### Mean nearest-neighbour distance, elastic constant C44 and elastic constant C11 of crystals of three elements

For 8 crystals of three elements, mean nearest-neighbour distance, elastic constant C44 and elastic constant C11 as calculated with MACE-MPA-0 using MACE.

| crystal | mean nearest-neighbour distance (Å) | C44 (GPa) | C11 (GPa) |
|---|---|---|---|
| Ta3SnTe6 (P6_3/mcm) | 2.850 | 17 | 84 |
| NiWSi2 (P4/mmm) | 2.555 | 53 | 321 |
| MgGa2P2 (R-3m) | 2.492 | 27 | 127 |
| KAg3O2 (P-3m1) | 2.331 | 6 | 37 |
| GaCuS2 (P6_3/mmc) | 2.210 | 8 | 90 |
| MgTaO3 (cubic perovskite) | 2.159 | 18 | 408 |
| CaRu2O6 (P-31m) | 2.015 | 23 | 165 |
| WTeO6 (P4mm) | 1.917 | 66 | 327 |

Crystals with a higher elastic constant C11 mostly have a higher elastic constant C44. Against the trend, MgTaO3 has a higher elastic constant C11 than NiWSi2, 408 GPa against 321 GPa, while its elastic constant C44 of 18 GPa is lower than the 53 GPa of NiWSi2.